**Crystals of two elements: calculated densities of states near the Fermi level**

In a series of CP2K calculations with PBE, the densities of states near the Fermi level were determined for 9 crystals of two elements, and the table summarizes the outcome. As a preliminary step, the crystal structures had been relaxed with PBEsol, and these structures were then used unchanged. The mean atomic mass is included for comparison. It follows from the formula and is not an outcome of the calculations.

| crystal | DOS within 0.2 eV of the Fermi level (states/eV per atom) | mean atomic mass (u) |
|---|---|---|
| V2N (I4_1/amd) | 0.884 | 38.6 |
| PdF3 (R-3c) | 0.684 | 40.9 |
| Ag7Pd (Pmm2) | 0.288 | 107.7 |
| MgPt (P2_13) | 0.400 | 109.7 |
| ReSb4 (P-1) | 0.343 | 134.7 |
| AlW3 (Pm-3n) | 0.408 | 144.6 |
| PdPt (Imm2) | 1.771 | 150.8 |
| Ir9Mo (P-6m2) | 1.049 | 182.6 |
| TaW3 (Cmmm) | 0.375 | 183.1 |

Across this table, the density of states near the Fermi level and the mean atomic mass show no clear relation to each other. At the upper end of the density of states near the Fermi level values stands PdPt with 1.771 states/eV per atom, and at the lower end stands Ag7Pd with 0.288 states/eV per atom.